Using the unnamed code with r2SCAN, we calculated the distance to the site's neighbours and change in volume per atom of 12 point defects in crystals that contain scandium, and the results are collected in the table.

| crystal | crystal structure | defect | mean distance to neighbours (Å) | change in volume (%) |
|---|---|---|---|---|
| ScInCu | P6_3/mmc | Nb-doped, cell of 36 atoms | 3.02 | -1.1 |
| Sc2Ge2Te4Se | Cm | Zn-doped, cell of 36 atoms | 2.96 | 0.3 |
| ScS | rock salt | 12.5% Se | 2.76 | 2.2 |
| Sc3GaN4 | R-3m | S-doped, cell of 32 atoms | 2.39 | 3.4 |
| Sc2InN3 | P-3m1 | Cd-doped, cell of 48 atoms | 2.38 | 0.3 |
| ScAlGaInO6 | R3 | Pb-doped, cell of 40 atoms | 2.32 | 1.4 |
| ScInSi2O7 | C2 | Cd-doped, cell of 44 atoms | 2.32 | 0.8 |
| Sc2AlInO6 | R3 | Pb-doped, cell of 40 atoms | 2.29 | 4.3 |
| ScInN2 | R-3m | Zr-doped, +1.6% biaxial strain in the (0001) plane, cell of 28 atoms | 2.28 | 0.3 |
| CuScO2 | P6_3/mmc | 6.25% P | 2.13 | 0.8 |
| YScAlInO6 | R3 | Zn-doped, cell of 40 atoms | 2.06 | 1.6 |
| ScTaPb2O6 | Amm2 | Sb-doped, cell of 30 atoms | 2.02 | -0.3 |

At 4.3 %, the change in volume per atom of Pb-doped Sc2AlInO6 is the largest listed. Nb-doped ScInCu sits at the other end with -1.1 %. In this set, knowing the change in volume per atom of a crystal says little about its distance to the site's neighbours. Mean change in volume per atom: 2.4 % for the 3 crystals that contain aluminium, 0.7 % for the others.